# Results for crystals of space group P3m1: Fermi velocity and formation energy

This page collects calculated Fermi velocity and formation energy for 7 crystals of space group P3m1. The calculations used PBEsol as implemented in CP2K 2026.2. Only the mean atomic mass is not a calculated value. It is derived from the formula.

| crystal | mean atomic mass (u) | mean Fermi velocity (×10⁵ m/s) | formation energy (eV/atom) |
|---|---|---|---|
| InAuPdSn | 134.23 | 8.37 | −0.3326 |
| PdTeSe | 104.33 | 6.24 | −0.3208 |
| VPbSbN | 98.48 | 5.91 | −0.2565 |
| TiMoGe | 72.15 | 2.77 | −0.0256 |
| TiMoSi | 57.30 | 3.22 | −0.0964 |
| TiMoC | 51.94 | 2.10 | −0.5189 |
| VMoN2 | 43.73 | 2.38 | −0.6793 |

The highest Fermi velocity in the table belongs to InAuPdSn (8.37 ×10⁵ m/s), the lowest to TiMoC (2.10 ×10⁵ m/s). The Fermi velocity and the mean atomic mass tend to rise together: where the Fermi velocity is higher, the mean atomic mass is usually higher. The tendency does not hold for TiMoSi and TiMoGe. With a Fermi velocity of 3.22 ×10⁵ m/s against 2.77 ×10⁵ m/s, TiMoSi still has a mean atomic mass of 57.30 u, which is lower than the 72.15 u of TiMoGe. Replacing the element by the next one down its group changes the Fermi velocity in both directions: TiMoC 2.10 ×10⁵ m/s, TiMoSi 3.22 ×10⁵ m/s, TiMoGe 2.77 ×10⁵ m/s.